### Crystals that contain indium: formation energy, effective hole mass and effective electron mass

For 7 crystals that contain indium, the formation energy, effective hole mass and effective electron mass were calculated with PBE, using VASP, and are given in the following table. The mean atomic mass given in the table is not a result of the calculations but follows directly from the chemical formula.

```
crystal     structure  mean atomic mass (u)  formation energy (eV/atom)  hole mass (mₑ)  electron mass (mₑ)
Y2ScIn3N6          Pm                  54.3                      −0.729           0.678                0.29
Sc4AlIn2N7        R3m                  38.2                      −1.111           0.536                0.48
AlIn4P5          Imm2                  64.1                      −0.305           0.168                0.07
YGa6InN8        P-42m                  45.9                      −0.430           1.372                0.14
Al3InAs3P         R3m                  56.4                      −0.423           0.268                0.09
AlIn5WO12          P1                  51.4                      −1.840           3.352                0.27
Sc2GaInS6       P-3m1                  46.7                      −1.020           0.171                0.13
```

The formation energy and the effective electron mass tend to move in opposite directions across the table. An exception is Y2ScIn3N6 compared with AlIn5WO12. Although Y2ScIn3N6 has the higher formation energy, −0.729 eV/atom against −1.840 eV/atom, its effective electron mass of 0.29 mₑ is larger than the 0.27 mₑ of AlIn5WO12. With respect to the formation energy, the extremes are AlIn4P5 at −0.305 eV/atom and AlIn5WO12 at −1.840 eV/atom.